The minimum optical phonon frequency and elastic constant C44 in this table were calculated for 9 crystals of three elements with LDA. The calculations were run in VASP 6.6.1.

| crystal | structure | min. optical phonon at Γ (cm⁻¹) | C44 (GPa) |
|---|---|---|---|
| ScAlO3 | R32 | 214.36 | 111 |
| Mg2VO4 | spinel | 196.80 | 91 |
| GaInN2 | P-4m2 | 149.60 | 110 |
| Sc2ZnO4 | spinel | 109.80 | 94 |
| Sc3AuN | Pm-3m | 104.92 | 61 |
| ZnCdTe2 | P-4m2 | 43.80 | 26 |
| MgHgS2 | R3m | 43.04 | 14 |
| Ag3AuS2 | R32 | 40.93 | 2 |
| MgZnTe2 | R3m | 39.53 | 14 |

Of all entries, MgZnTe2 has the lowest minimum optical phonon frequency at 39.53 cm⁻¹, and ScAlO3 the highest at 214.36 cm⁻¹. Crystals with a higher minimum optical phonon frequency mostly also have a higher elastic constant C44. Mg2VO4 goes against this trend. Its minimum optical phonon frequency is higher than that of GaInN2, 196.80 cm⁻¹ against 149.60 cm⁻¹. Yet its elastic constant C44 is lower, 91 GPa against 110 GPa. The 3 crystals that contain oxygen have a mean minimum optical phonon frequency of 173.65 cm⁻¹, and the others one of 70.30 cm⁻¹.